## Computed lattice parameters a of selected crystals of the CsCl type

This table lists the lattice parameters a of 7 crystals of the CsCl type, calculated with PBE in VASP. The mean atomic mass is determined by the formula and is therefore independent of the method used.

```json
[
  {"crystal": "AlCo", "a (Å)": 2.852, "mean atomic mass (u)": 43.0},
  {"crystal": "ZnRe", "a (Å)": 3.048, "mean atomic mass (u)": 125.8},
  {"crystal": "WCl", "a (Å)": 3.093, "mean atomic mass (u)": 109.6},
  {"crystal": "InTe", "a (Å)": 3.887, "mean atomic mass (u)": 121.2},
  {"crystal": "KAg", "a (Å)": 4.122, "mean atomic mass (u)": 73.5},
  {"crystal": "CsHf", "a (Å)": 4.168, "mean atomic mass (u)": 155.7},
  {"crystal": "CsCl", "a (Å)": 4.207, "mean atomic mass (u)": 84.2}
]
```

The values of the mean atomic mass and of the lattice parameter a appear unrelated across these crystals. Of the crystals listed, CsCl has the largest lattice parameter a (4.207 Å) and AlCo the smallest (2.852 Å).